Here are surface energy, minimum direct gap, mean nearest-neighbour distance and electron affinity for 6 films that contain tellurium. All values come from PBEsol+D3 calculations run in SIESTA 5.4.2.

| crystal | crystal structure | film | surface energy (J/m²) | minimum direct gap (eV) | mean nearest-neighbour distance (Å) | electron affinity (eV) |
|---|---|---|---|---|---|---|
| CdTe(11-20) | wurtzite | 6.9 Å | 0.417 | 2.09 | 2.770 | 3.284 |
| HgCdTe2(100) | Pmn2_1 | 6.9 Å | 0.388 | 1.79 | 2.768 | 3.407 |
| Zn3Te2Se(11-20) | P3m1 | 8.5 Å | 0.494 | 1.94 | 2.520 | 3.488 |
| HgTe(10-10) | wurtzite | 4.0 Å | 0.380 | 1.49 | 2.756 | 3.500 |
| ZnHg2Te3(010) | Imm2 | 20.6 Å | 0.355 | 0.62 | 2.697 | 4.400 |
| Hg5TeSe4(100) | I-4m2 | 8.8 Å | 0.358 | 0.76 | 2.631 | 4.574 |

On the whole, crystals with a higher surface energy also have a larger minimum direct gap, though not every pair follows this. Zn3Te2Se(11-20) and CdTe(11-20) don't fit this. The surface energy of Zn3Te2Se(11-20) is higher (0.494 J/m² vs. 0.417 J/m²), but its minimum direct gap of 1.94 eV is smaller than the 2.09 eV of CdTe(11-20).